Here are the calculated distance to the site's neighbours, gap between filled and empty levels and change in volume per atom for 8 point defects in crystals that contain oxygen, obtained with PBE in the unnamed plane-wave code.

\begin{tabular}{lrrrrr}
\hline
crystal & crystal structure & defect & mean distance to neighbours (Å) & gap between filled and empty levels (eV) & change in volume (\%) \\
\hline
La2Lu2Y2O9 & P3m1 & Cl-doped, cell of 45 atoms & 2.81 & 0.613 & 5.843 \\
Sr2NiTeO6 & I4/m & Ca-doped, cell of 50 atoms & 2.66 & 0.480 & -0.528 \\
BaSb2O6 & P-31m & Ca-doped, cell of 54 atoms & 2.60 & 2.836 & -2.146 \\
HfGeO4 & I4\_1/a & Zr-doped, cell of 24 atoms & 2.22 & 3.988 & 0.259 \\
MgZn3Cd2O6 & Cm & Sn-doped, cell of 36 atoms & 2.11 & 0.327 & 0.442 \\
TaNbAl2O8 & Pnc2 & Hf-doped, cell of 48 atoms & 2.10 & 0.000 & 1.020 \\
TiO2 & Pbca & Sb-doped, cell of 48 atoms & 2.02 & 0.000 & 1.235 \\
TiSn3O8 & Immm & 16.7\% Al & 1.98 & 0.000 & -2.892 \\
\hline
\end{tabular}

In most cases, the crystal with the larger distance to the site's neighbours also has the larger gap between filled and empty levels. Not every pair follows the tendency. Cl-doped La2Lu2Y2O9 has a larger distance to the site's neighbours than Zr-doped HfGeO4 (2.81 Å against 2.22 Å), yet its gap between filled and empty levels of 0.613 eV is smaller than the 3.988 eV of Zr-doped HfGeO4.